The rows hold 6 crystals of space group I4_1md that contain germanium. Their lattice parameter a, formation energy and density are calculated values, obtained with SevenNet-l3i5 in SevenNet 0.13.0.

| crystal | a (Å) | formation energy (eV/atom) | density (g/cm³) |
|---|---|---|---|
| SiGeO4 | 6.149 | -2.086 | 5.170 |
| LaAlGe | 4.366 | -0.732 | 5.577 |
| LaPtGe | 4.290 | -1.127 | 9.627 |
| NdAlGe | 4.276 | -0.700 | 6.006 |
| SmAlGe | 4.227 | -0.679 | 6.315 |
| YAlGe | 4.147 | -0.627 | 4.936 |

The largest lattice parameter a belongs to SiGeO4 (6.149 Å), and the smallest lattice parameter a to YAlGe (4.147 Å). Sort the rows by formation energy, and the lattice parameter a mostly falls. Compare LaAlGe with LaPtGe. The formation energy is -0.732 eV/atom for LaAlGe and -1.127 eV/atom for LaPtGe. The lattice parameter a is 4.366 Å and 4.290 Å. So LaAlGe has the higher formation energy and yet the larger lattice parameter a.